# Computed band gaps for crystals that contain germanium

What follows are the calculated band gaps of 6 crystals that contain germanium. The method was mBJ+SOC, and the program was VASP. The geometries used here were relaxed in advance with r2SCAN. The mean atomic mass needs no simulation. Each formula determines it.

```
crystal	structure	band gap (eV)	mean atomic mass (u)
Ge2Sb2Te5	Cm	0.00	114.1
Si2GeSn	P-4m2	0.69	61.9
Ge2Sb2S5	Cm	0.64	61.0
SiGe	zinc blende	1.14	50.4
Si2GeSn3N8	Pm	2.40	42.6
GeO2	P6_222	5.96	34.9
```

GeO2 has the largest band gap in the table. The smallest belongs to Ge2Sb2Te5. The band gap and the mean atomic mass mostly pull in opposite directions. A larger band gap usually comes with a lower mean atomic mass. The tendency does not hold for Si2GeSn and Ge2Sb2S5. Of the two, Si2GeSn has the larger band gap, at 0.69 eV compared with 0.64 eV. But its mean atomic mass of 61.9 u is higher than the 61.0 u of Ge2Sb2S5.